## Table of calculated bulk modulus, density, Poisson's ratio and elastic constant C11: crystals of space group P-43m

The values in this table come from PET-MAD-S 1.6 calculations in UPET 0.3.1 and cover the bulk modulus, density, Poisson's ratio and elastic constant C11 of 8 crystals of space group P-43m.

| crystal | bulk modulus (GPa) | density (g/cm³) | Poisson's ratio | C11 (GPa) |
|---|---|---|---|---|
| B4PN3 | 271.4 | 3.25 | 0.14 | 563.49 |
| Si7C | 106.1 | 2.51 | 0.24 | 171.23 |
| Sn5C3 | 88.5 | 6.47 | 0.30 | 127.09 |
| Zn3As2P4 | 70.9 | 4.36 | 0.36 | 104.02 |
| In4SbP3 | 58.5 | 5.03 | 0.30 | 81.42 |
| LiBF4 | 44.1 | 2.65 | 0.29 | 74.30 |
| In4SbAs3 | 51.6 | 5.58 | 0.31 | 70.66 |
| CdHg3Te4 | 38.0 | 7.17 | 0.40 | 42.88 |

The table shows a tendency for the density to increase along with the Poisson's ratio. Counter to this tendency, the density of Zn3As2P4 (4.36 g/cm³) is lower than that of Sn5C3 (6.47 g/cm³), even though the Poisson's ratio of Zn3As2P4 is higher (0.36 vs 0.30).